Volume per atom and minimum optical phonon frequency in crystals that contain oxygen, calculated values

The table holds 9 crystals that contain oxygen. It lists their volume per atom and minimum optical phonon frequency. MACE was used to compute these with MACE-MPA-0.

| crystal | structure | volume per atom (Å³) | min. optical phonon at Γ (cm⁻¹) |
|---|---|---|---|
| InBiO2 | P4mm | 19.53 | 72.19 |
| Sc2AsO | R-3m | 15.83 | 93.96 |
| Sr3HfSnO7 | I4mm | 14.81 | 42.05 |
| ScTaSn2O6 | Amm2 | 14.50 | 52.79 |
| La2Si3N4O3 | P-42_1m | 13.08 | 74.21 |
| GaAuO2 | P6_3/mmc | 12.64 | 50.60 |
| BaHfTi2O6 | R32 | 12.36 | -202.55 |
| TiNbO4 | P-4m2 | 10.76 | -118.35 |
| Sc2AlRuO6 | R-3 | 10.73 | 185.78 |

Knowing the minimum optical phonon frequency does not help to predict the volume per atom for these crystals. Negative entries in the phonon table are imaginary frequencies. Such a frequency shows that the crystal is not stable in the given structure.